The values in the following table are the mean nearest-neighbour distance and formation energy of 19 crystals of space group P3m1. I obtained them from r2SCAN+rVV10 calculations carried out in VASP 6.6.1.

| crystal | mean nearest-neighbour distance (Å) | formation energy (eV/atom) |
|---|---|---|
| ScAl4GaN6 | 1.9084 | -1.549 |
| TaReTeS3 | 2.4818 | -0.696 |
| LiAlTe2 | 2.7497 | -0.698 |
| ZrMoTeSe3 | 2.6525 | -0.838 |
| Pt3Te2Se2S2 | 2.5290 | -0.402 |
| InAlN2 | 1.9474 | -0.828 |
| NbSi2C3 | 1.8514 | 0.439 |
| ReMoTe3S | 2.6096 | -0.173 |
| ReWSeS3 | 2.4192 | -0.610 |
| SiGe3Sn2 | 2.5354 | 0.108 |
| Ge2Sb2Se5 | 2.7424 | -0.182 |
| NbWSe3S | 2.5248 | -0.859 |
| TiSn3SeS7 | 2.5491 | -0.783 |
| MoSnS4 | 2.4901 | -0.576 |
| Al3B3As2N4 | 1.7625 | -0.600 |
| ScGaN2 | 1.9862 | -1.273 |
| Mo2Te3Se | 2.6634 | -0.393 |
| GaBN2 | 1.6903 | -0.007 |
| WSnSe2S2 | 2.5348 | -0.404 |

- Between formation energy and mean nearest-neighbour distance there is no evident link in these data.
- Of the crystals listed, LiAlTe2 has the largest mean nearest-neighbour distance, 2.7497 Å, and GaBN2 the smallest, 1.6903 Å.
- Compare ReWSeS3 and Al3B3As2N4: similar formation energy, -0.610 eV/atom and -0.600 eV/atom, but distinctly different mean nearest-neighbour distance, 2.4192 Å and 1.7625 Å.